# Results for crystals that contain vanadium: density, Young's modulus and elastic constant C44

Listed below are 8 crystals that contain vanadium together with their density, Young's modulus and elastic constant C44. These values were obtained from PET-MAD-S 1.6+D3(BJ) calculations in UPET.

```
crystal          density (g/cm³)  Young's modulus (GPa)  C44 (GPa)
V3Al3N8 (R-3m)              4.30                    326        122
SrV2O6 (Fm-3m)              4.59                    332        118
V2CdO6 (Fm-3m)              5.11                    263         79
VAlC2 (R3m)                 3.64                    178         57
Li2VBiO6 (R3)               6.05                    157         52
VAgO3 (Fd-3m)               5.80                    100         50
LuYV2O8 (I-4m2)             5.28                    139         49
V2MoSiO10 (P-4)             3.77                     91         33
```

The density and the Young's modulus of these crystals do not appear to be related in any clear way. The density ranges from 3.64 g/cm³ for VAlC2 to 6.05 g/cm³ for Li2VBiO6.